This table gives calculated density, formation energy and mean nearest-neighbour distance for 8 crystals of space group P321. The calculations used PBEsol and were run in the unnamed code. The mean atomic mass comes straight from the formula, not from the calculations.

```
crystal         density (g/cm³)  formation energy (eV/atom)  mean atomic mass (u)  mean nearest-neighbour distance (Å)
Al10WMo                   5.021                       -0.20                    46                                 2.73
Ta5Cr5N12                10.253                       -0.87                    61                                 2.04
Ta5V5N12                 10.119                       -1.22                    60                                 2.05
Ta5Nb5N12                10.658                       -1.30                    70                                 2.13
Sr3TaIn3Si2O14            5.387                       -2.58                    46                                 1.91
ZrTiO2                    6.222                       -2.71                    43                                 2.09
Sr3TaGa3Si2O14            5.147                       -2.74                    41                                 1.84
Sr3TaAl3Si2O14            4.588                       -3.11                    35                                 1.81
```

The range of formation energy runs from -3.11 eV/atom for Sr3TaAl3Si2O14 up to -0.20 eV/atom for Al10WMo. As a rule, a higher formation energy comes with a higher mean atomic mass here, with some exceptions. Al10WMo and Ta5Nb5N12 are an exception. Al10WMo has a higher formation energy than Ta5Nb5N12 (-0.20 eV/atom and -1.30 eV/atom), but a lower mean atomic mass (46 u and 70 u). Here is a series in which a single element moves down its group: Sr3TaAl3Si2O14 -3.11 eV/atom, Sr3TaGa3Si2O14 -2.74 eV/atom, Sr3TaIn3Si2O14 -2.58 eV/atom. The formation energy goes up at every step. A calculation like this says nothing about whether each crystal can be made. A few of them are known only on paper.